Below are 17 crystals that contain bismuth. Their minimum optical phonon frequency, maximum zone-centre phonon frequency without LO shift and mean nearest-neighbour distance come from calculations with PET-OMat-S, run in UPET. One column needs no calculation at all. The mean atomic mass comes straight from the chemical formula.

```
crystal        structure  min. optical phonon at Γ (cm⁻¹)  mean atomic mass (u)  max. phonon at Γ, no LO shift (cm⁻¹)  mean nearest-neighbour distance (Å)
LuPtBi      half-Heusler                            113.3                   193                                   119                               2.8857
La2BiSb             R-3m                             83.1                   152                                   132                               3.2914
AlFe6BiN2          Fm-3m                             64.3                    60                                   566                               2.1052
ZrBi            P6_3/mmc                             62.6                   150                                   178                               2.9763
Co2AuBiO4           C2/m                             54.2                    73                                   586                               2.0272
Mg3Bi2             P-3m1                             51.3                    98                                   214                               2.9995
AlBBiAs             P3m1                             42.4                    80                                   673                               2.3008
AgBi2               Cmcm                             34.5                   175                                    97                               3.0818
MgPbBi2           P4/mmm                             20.6                   162                                   135                               3.3119
K4Bi3               Cmcm                             18.3                   112                                   123                               3.4336
ZnBiS               Pnma                            -54.4                   102                                   290                               2.5324
Rb4CuBiBr3         P-6m2                            -61.8                    95                                   327                               3.3502
GaPb2BiO6         P4/mmm                           -117.7                    79                                   683                               2.1720
LiGe2BiO6         P4/mmm                           -201.8                    46                                   809                               2.0343
TaGePbBiO6         F-43m                           -236.5                    77                                   799                               2.2220
Mg2NbBiN4          I-4m2                           -254.3                    51                                   460                               2.2274
LaRu2BiO6         P4/mmm                           -267.9                    65                                   695                               2.1511
```

- On the whole, a higher maximum zone-centre phonon frequency without LO shift goes with a smaller mean nearest-neighbour distance in this table. A few crystals may not follow this.
- The tendency does not hold everywhere. Take Rb4CuBiBr3 and LuPtBi. The maximum zone-centre phonon frequency without LO shift of Rb4CuBiBr3 is 327 cm⁻¹ and that of LuPtBi is 119 cm⁻¹, so Rb4CuBiBr3 has the higher maximum zone-centre phonon frequency without LO shift. Even so, the mean nearest-neighbour distance of Rb4CuBiBr3 is larger than that of LuPtBi, 3.3502 Å compared with 2.8857 Å.
- Of all the crystals here, K4Bi3 has the largest mean nearest-neighbour distance, with 3.4336 Å. The smallest mean nearest-neighbour distance is found for Co2AuBiO4, with 2.0272 Å.

Look for negative numbers among the phonon frequencies. They stand for imaginary frequencies, which mean that this form of the structure is not stable. Calculations of this kind do not show whether all of these crystals can be made. Some of them exist only on paper.